Calculations with AM05 in VASP gave the effective hole mass, effective electron mass and band gap of 6 crystals that contain silver, which are listed here. The crystal structures had been relaxed beforehand with PBE. The mean atomic mass is derived from the formula of each crystal and is not a calculated quantity.

| crystal | mean atomic mass (u) | hole mass (mₑ) | electron mass (mₑ) | band gap (eV) |
|---|---|---|---|---|
| GaAgSeS (C2) | 72.2 | 0.2 | 0.080 | 0.48 |
| GaAgSeS (Pc) | 72.2 | 0.2 | 0.081 | 0.42 |
| Li3AgB4C4 (P2/m) | 18.3 | 0.3 | 0.279 | 0.48 |
| BaZrAg2Te4 (Cmm2) | 119.3 | 0.6 | 0.513 | 1.30 |
| Cs2YAgF6 (Fm-3m) | 57.7 | 2.5 | 0.563 | 3.34 |
| BaCuAgO2 (C2/c) | 68.1 | 0.9 | 1.135 | 1.68 |

Crystals with a larger effective hole mass tend to have a larger band gap.